**On the degree of spin polarisation near the Fermi level, density of states near the Fermi level and net spin moment per atom of crystals that contain sulfur**

In the table that follows, 9 crystals that contain sulfur are listed together with their degree of spin polarisation near the Fermi level, density of states near the Fermi level and net spin moment per atom. These values were not measured but calculated, with RPBE in SIESTA 5.4.2. Before these calculations, the structures had been relaxed with a different method, PBEsol. No calculation was needed for the mean atomic mass, which was obtained from the formula of each crystal.

```json
[
  {"crystal": "Ba2Fe2S2OF2", "structure": "I4/mmm", "mean atomic mass (u)": 56.1, "degree of spin polarisation (%)": 63, "DOS within 0.2 eV of the Fermi level (states/eV per atom)": 0.3, "net moment per atom (μB)": 0.88},
  {"crystal": "Ba2Co2S2OF2", "structure": "I4/mmm", "mean atomic mass (u)": 56.7, "degree of spin polarisation (%)": 49, "DOS within 0.2 eV of the Fermi level (states/eV per atom)": 0.4, "net moment per atom (μB)": 0.64},
  {"crystal": "VTl2CS", "structure": "P-6m2", "mean atomic mass (u)": 100.8, "degree of spin polarisation (%)": 74, "DOS within 0.2 eV of the Fermi level (states/eV per atom)": 0.5, "net moment per atom (μB)": 0.19},
  {"crystal": "Ba2Ni2S2OF2", "structure": "I4/mmm", "mean atomic mass (u)": 56.7, "degree of spin polarisation (%)": 29, "DOS within 0.2 eV of the Fermi level (states/eV per atom)": 0.5, "net moment per atom (μB)": 0.24},
  {"crystal": "Na2VCS", "structure": "P-6m2", "mean atomic mass (u)": 28.2, "degree of spin polarisation (%)": 34, "DOS within 0.2 eV of the Fermi level (states/eV per atom)": 0.6, "net moment per atom (μB)": 0.27},
  {"crystal": "Rb2VCS", "structure": "P-6m2", "mean atomic mass (u)": 53.2, "degree of spin polarisation (%)": 57, "DOS within 0.2 eV of the Fermi level (states/eV per atom)": 0.6, "net moment per atom (μB)": 0.31},
  {"crystal": "VIn2CS", "structure": "P-6m2", "mean atomic mass (u)": 64.9, "degree of spin polarisation (%)": 49, "DOS within 0.2 eV of the Fermi level (states/eV per atom)": 0.6, "net moment per atom (μB)": 0.14},
  {"crystal": "Co3PtSiS2", "structure": "R-3m", "mean atomic mass (u)": 66.3, "degree of spin polarisation (%)": 5, "DOS within 0.2 eV of the Fermi level (states/eV per atom)": 0.7, "net moment per atom (μB)": 0.39},
  {"crystal": "Co3PtGeS2", "structure": "R-3m", "mean atomic mass (u)": 72.7, "degree of spin polarisation (%)": 14, "DOS within 0.2 eV of the Fermi level (states/eV per atom)": 0.8, "net moment per atom (μB)": 0.41}
]
```

The values of the degree of spin polarisation near the Fermi level spanned the range between Co3PtSiS2, with 5 %, and VTl2CS, with 74 %. Where the density of states near the Fermi level was higher, the degree of spin polarisation near the Fermi level was mostly lower. An exception was found in Rb2VCS and Ba2Ni2S2OF2. Although the density of states near the Fermi level was higher for Rb2VCS (0.6 states/eV per atom) than for Ba2Ni2S2OF2 (0.5 states/eV per atom), the degree of spin polarisation near the Fermi level of Rb2VCS was higher: 57 % against 29 %. The 3 crystals that contain cobalt had a mean degree of spin polarisation near the Fermi level of 23 %, the others one of 51 %.